The bulk modulus and volume per atom of 10 crystals that contain selenium are given below. These values come from calculations with PET-OMat-S in UPET.

```
crystal	structure	bulk modulus (GPa)	volume per atom (Å³)
ZnIn2Te3Se	Cm	25	33.744
Sc2TeSe	R-3m	70	23.059
CdNiSe2	R3m	56	23.762
Pb4TeSe2S	P4/mmm	42	30.755
Be6Te5Se	Cm	58	21.794
Cd5Se4S	Imm2	46	29.106
GaMo4Se4S4	Cm	84	19.276
Pb5SeS4	C2/m	49	27.647
Sr2FeSeO6	Fm-3m	126	12.176
NaAgSe	P4/nmm	35	22.377
```

The highest bulk modulus in the table belongs to Sr2FeSeO6, at 126 GPa. The lowest belongs to ZnIn2Te3Se, at 25 GPa. There is a general trend between the volume per atom and the bulk modulus. It is not strict, but a larger volume per atom mostly means a lower bulk modulus. An exception to the trend: Pb5SeS4 has a larger volume per atom than NaAgSe (27.647 Å³ against 22.377 Å³), but a higher bulk modulus (49 GPa against 35 GPa).